Results for crystals of space group F-43m: shortest interatomic distance, volume per atom and density

Below are 10 crystals of space group F-43m with their shortest interatomic distance, volume per atom and density. The values come from calculations with PBEsol, run in the unnamed plane-wave code. The mean atomic mass is fixed by the formula. It is not an output of the calculations.

| crystal | shortest distance (Å) | volume per atom (Å³) | mean atomic mass (u) | density (g/cm³) |
|---|---|---|---|---|
| ZnSO4 | 1.472 | 19.74 | 27 | 2.26 |
| Be5Pt | 2.093 | 8.73 | 40 | 7.61 |
| Be5Au | 2.143 | 9.33 | 40 | 7.18 |
| V4GaS8 | 2.257 | 16.53 | 41 | 4.09 |
| V4GeS8 | 2.254 | 16.57 | 41 | 4.11 |
| GaMo4S8 | 2.282 | 17.36 | 55 | 5.22 |
| ZrCu5 | 2.385 | 13.04 | 68 | 8.68 |
| Cu2Se | 2.465 | 15.37 | 69 | 7.42 |
| Nb4GaSe8 | 2.429 | 21.41 | 83 | 6.40 |
| Ta4GaSe8 | 2.433 | 21.24 | 110 | 8.57 |

Cu2Se has the largest shortest interatomic distance in the table, 2.465 Å. ZnSO4 has the smallest shortest interatomic distance, 1.472 Å. Crystals with a larger shortest interatomic distance mostly have a higher mean atomic mass too. Compare Cu2Se and Nb4GaSe8. The shortest interatomic distance is larger for Cu2Se (2.465 Å) than for Nb4GaSe8 (2.429 Å). The mean atomic mass is lower for Cu2Se (69 u) than for Nb4GaSe8 (83 u). The mean shortest interatomic distance is 2.442 Å for the 3 crystals that contain selenium and 2.127 Å for the rest. The shortest interatomic distance of Cu2Se (2.465 Å) is close to that of Ta4GaSe8 (2.433 Å). The mean atomic mass, though, is 69 u for Cu2Se and 110 u for Ta4GaSe8.